### Poisson's ratio, bulk modulus, longitudinal speed of sound and estimated Vickers hardness in crystals that contain aluminium, calculated values

We tabulate the Poisson's ratio, bulk modulus, longitudinal speed of sound and estimated Vickers hardness for 9 crystals that contain aluminium. Every entry was calculated. The method is PET-OMAD-S, and the program is UPET.

```
crystal	structure	Poisson's ratio	bulk modulus (GPa)	longitudinal speed of sound (km/s)	estimated Vickers hardness (GPa)
AlGaIn4As6	Cm	0.290	56.8	4.215	4.2
AlIn2As3	Imm2	0.296	57.3	4.294	4.1
AlIn4As4P	Cm	0.299	58.2	4.284	4.1
AlIn2As3	I-4m2	0.294	57.6	4.313	4.1
AlIn2AsN2	I-4m2	0.383	111.2	5.017	4.3
Al2Ga2SbAs3	Pm	0.263	60.9	4.816	5.2
Al3Ga2BAs6	P3m1	0.277	73.6	5.319	5.8
AlGa4InN6	P3	0.275	172.6	7.060	13.8
Al2InAs3	P3m1	0.288	62.0	4.819	4.6
```

Crystals with a higher Poisson's ratio mostly have a lower estimated Vickers hardness. This is a tendency, not a strict rule. Compare AlIn2AsN2 with AlIn2As3 (I-4m2). The Poisson's ratio is higher for AlIn2AsN2, at 0.383 against 0.294. The estimated Vickers hardness of AlIn2AsN2, 4.3 GPa, is nevertheless higher than that of AlIn2As3 (I-4m2), 4.1 GPa.